## Crystals of space group I4/mmm that contain oxygen: density, volume per atom and minimum direct gap

The density, volume per atom and minimum direct gap shown for these 11 crystals of space group I4/mmm that contain oxygen come from r2SCAN calculations run in the unnamed code.

| crystal | density (g/cm³) | volume per atom (Å³) | minimum direct gap (eV) |
|---|---|---|---|
| HfGe3O8 | 7.65 | 9.48 | 0.2 |
| In2Sn3O6 | 6.61 | 15.57 | 0.4 |
| Mg4Bi2O | 6.21 | 20.29 | 1.0 |
| Sr2Zn3As2O2 | 5.81 | 17.56 | 1.1 |
| Ba3In2Cl2O5 | 5.79 | 18.94 | 3.0 |
| In2Ge3O6 | 5.70 | 14.39 | 1.1 |
| Ba3Sc2O6 | 5.39 | 16.76 | 2.4 |
| Na2La2Si3O10 | 5.16 | 10.75 | 4.3 |
| Sr3Zr2O7 | 5.16 | 14.95 | 4.0 |
| Sr3Ti2O7 | 5.05 | 12.91 | 2.6 |
| Ti2N2O | 3.30 | 14.08 | 1.4 |

Where the minimum direct gap is larger, the density is usually lower. Compared with Ti2N2O, Ba3In2Cl2O5 has the larger minimum direct gap (3.0 eV against 1.4 eV) and still the higher density (5.79 g/cm³ against 3.30 g/cm³).